Calculated distance to the site's neighbours, substitution energy and change in volume per atom of selenium-doped crystals

For 18 selenium-doped crystals, the distance to the site's neighbours, substitution energy and change in volume per atom were calculated in the unnamed code at the HSE06 level and are listed below.

| crystal | crystal structure | defect | mean distance to neighbours (Å) | substitution energy (eV) | change in volume (%) |
|---|---|---|---|---|---|
| LiNbO3 | R3c | Se-doped, cell of 40 atoms | 2.015 | 9.1 | 0.2 |
| InN | wurtzite | Se-doped, cell of 48 atoms | 2.069 | 4.8 | 0.2 |
| ZrSiO4 | I4_1/amd | Se-doped, cell of 48 atoms | 2.098 | 6.9 | 3.3 |
| InCuO2 | R-3m | Se-doped, cell of 28 atoms | 2.114 | 3.1 | 5.0 |
| CuPN2 | I-42d | Se-doped, cell of 40 atoms | 2.204 | 4.3 | 4.9 |
| MgAl2O4 | Cmcm | Se-doped, cell of 70 atoms | 2.265 | 8.0 | 3.4 |
| MgSiO3 | Pnma | Se-doped, cell of 40 atoms | 2.277 | 8.6 | 6.3 |
| YGaO3 | P6_3cm | Se-doped, cell of 30 atoms | 2.285 | 4.2 | 5.4 |
| Sr2TiO4 | I4/mmm | Se-doped, cell of 35 atoms | 2.408 | 6.1 | 6.6 |
| Ca2Ta2O7 | Fd-3m | Se-doped, cell of 44 atoms | 2.428 | 6.0 | 3.5 |
| Sc2O3 | C2/m | Se-doped, cell of 45 atoms | 2.509 | 5.6 | 3.4 |
| MgTe | R3m | Se-doped, cell of 42 atoms | 2.622 | −0.6 | −1.2 |
| Zr2S | CdI2 type | Se-doped, cell of 27 atoms | 2.644 | 1.0 | 1.0 |
| Cu2ZnSnS4 | I-42m | Se-doped, cell of 32 atoms | 2.660 | 3.9 | 2.2 |
| CdSiP2 | I-42d | Se-doped, cell of 40 atoms | 2.663 | 2.4 | 0.2 |
| In2S3 | R-3c | Se-doped, cell of 40 atoms | 2.711 | 0.2 | 0.8 |
| InAs | rock salt | Se-doped, cell of 32 atoms | 2.884 | −1.3 | 0.4 |
| InSb | Cmcm | Se-doped, cell of 24 atoms | 2.997 | −0.8 | −0.2 |

As a general tendency, a higher substitution energy goes with a smaller distance to the site's neighbours in this table. One exception: Se-doped Ca2Ta2O7 has the higher substitution energy (6.0 eV against 3.1 eV for Se-doped InCuO2), yet its distance to the site's neighbours (2.428 Å) is larger than that of Se-doped InCuO2 (2.114 Å). Comparing Se-doped MgSiO3 with Se-doped InN gives another exception. The substitution energy is higher for Se-doped MgSiO3 (8.6 eV, compared with 4.8 eV for Se-doped InN), yet the distance to the site's neighbours of Se-doped MgSiO3 is larger (2.277 Å, compared with 2.069 Å for Se-doped InN). Averaged over the 9 crystals that contain oxygen, the distance to the site's neighbours is 2.267 Å, against 2.606 Å for the rest. At the top of the distance to the site's neighbours range sits Se-doped InSb with 2.997 Å. At the bottom is Se-doped LiNbO3 with 2.015 Å.

All defects are taken as neutral. Their energies refer to atoms exchanged with the pure elements.